Below are the density of states near the Fermi level and elastic constant C13 for 15 crystals of two elements. I obtained every value from PBEsol calculations run in the unnamed plane-wave code.

```
crystal  structure  DOS within 0.2 eV of the Fermi level (states/eV per atom)  C13 (GPa)
Ti6Ta       I4/mmm                                                       1.98      110.3
Nb2Mo3        R-3m                                                       0.57      190.6
Ta2Re3        R-3m                                                       0.63      200.1
TaN       P6_3/mmc                                                       0.22      172.8
Ge7C          P3m1                                                       0.08       33.6
V3Cu2       I4/mmm                                                       0.73      134.8
Zr3O2         R-3c                                                       0.24      145.0
CuPt8       I4/mmm                                                       1.29      235.7
TiCu          P3m1                                                       1.01      131.0
CoCu2       I4/mmm                                                       0.82      154.3
NbRu        P4/mmm                                                       1.16      211.4
Th3Pb2      P4/mbm                                                       0.95       58.8
TiCu          R-3m                                                       1.11       87.7
Ni8W        I4/mmm                                                       1.22      208.2
RbS2        I4/mmm                                                       1.08        1.1
```

Among these results, Ge7C has the lowest density of states near the Fermi level (0.08 states/eV per atom) and Ti6Ta the highest density of states near the Fermi level (1.98 states/eV per atom). In this table, the elastic constant C13 and the density of states near the Fermi level show no clear connection. Among the crystals that contain titanium, 3 in all, the density of states near the Fermi level averages 1.37 states/eV per atom, against 0.75 states/eV per atom for the others.